## Calculated maximum zone-centre phonon frequency without LO shift, elastic constant C13 and elastic constant C12 for crystals of space group P3m1

This table gives computed maximum zone-centre phonon frequency without LO shift, elastic constant C13 and elastic constant C12 for 11 crystals of space group P3m1. The calculations used PET-OMat-S as implemented in UPET.

```
crystal      max. phonon at Γ, no LO shift (cm⁻¹)  C13 (GPa)  C12 (GPa)
YAl4BN6                                   1125.50       94.8       2186
Si6Ge7Sn2C                                 694.66       34.2         51
HfTi2W3N6                                  569.59      203.3        175
AlCuPt                                     333.36      108.8        110
Zn4Hg2SeS5                                 321.55       37.8         43
AlGa2In3Sb6                                293.43       19.7         29
Mg5In3                                     237.70       25.6         23
CuAuPdSn                                   223.82       75.1         99
CuAu3Pd                                    193.27       76.3        142
Hf2GeSn                                    179.01       60.6         64
InNiAu2Sn                                  151.74       54.9         93
```

A higher elastic constant C13 usually goes with a higher elastic constant C12 in this set. HfTi2W3N6 and YAl4BN6 run against this trend. HfTi2W3N6 has the higher elastic constant C13 (203.3 GPa against 94.8 GPa). Yet its elastic constant C12 is lower (175 GPa against 2186 GPa). For the 3 crystals that contain aluminium, the elastic constant C12 averages 775 GPa. For the others, it averages 86 GPa. The elastic constant C12 reaches its maximum of 2186 GPa for YAl4BN6. Its minimum, 23 GPa, belongs to Mg5In3.